We report the density and volume per atom of 14 crystals that contain germanium. All values were computed with PBE in the unnamed plane-wave code.

\begin{tabular}{lrrr}
\hline
crystal & structure & density (g/cm³) & volume per atom (Å³) \\
\hline
Mo3Ge2 & P4/nmm & 7.9 & 18.11 \\
Tl2Cu2GeTe & P-3m1 & 7.8 & 26.28 \\
WGe5 & P4/mmm & 6.8 & 22.17 \\
NiGe3 & P4/mmm & 6.7 & 17.17 \\
Ge2Bi2O & P-3m1 & 6.3 & 30.62 \\
GeTe & R3m & 5.9 & 28.16 \\
GaGeTe & P4/mmm & 5.6 & 26.68 \\
Zn2GeN & R-3m & 5.5 & 16.27 \\
Ge2Sb2Se & P-6m2 & 5.4 & 28.71 \\
Y3Ge6S & Fm-3m & 4.9 & 24.84 \\
Ge2SbO3 & R-3m & 4.8 & 18.07 \\
Ti2RuGe5 & Pmmm & 4.2 & 27.94 \\
Ge5Sb & P-43m & 3.9 & 34.39 \\
Ga2Ge2O3 & I2\_13 & 3.4 & 22.96 \\
\hline
\end{tabular}

Knowing the density of a crystal here does not indicate its volume per atom in any clear way. Each density is computed from the mean atomic mass and the volume per atom. The mass, in u, is divided by the volume, in Å³. Multiplication by 1.6605 then yields g/cm³. Mo3Ge2 has the highest density in the table, at 7.9 g/cm³. Ga2Ge2O3 has the lowest, at 3.4 g/cm³.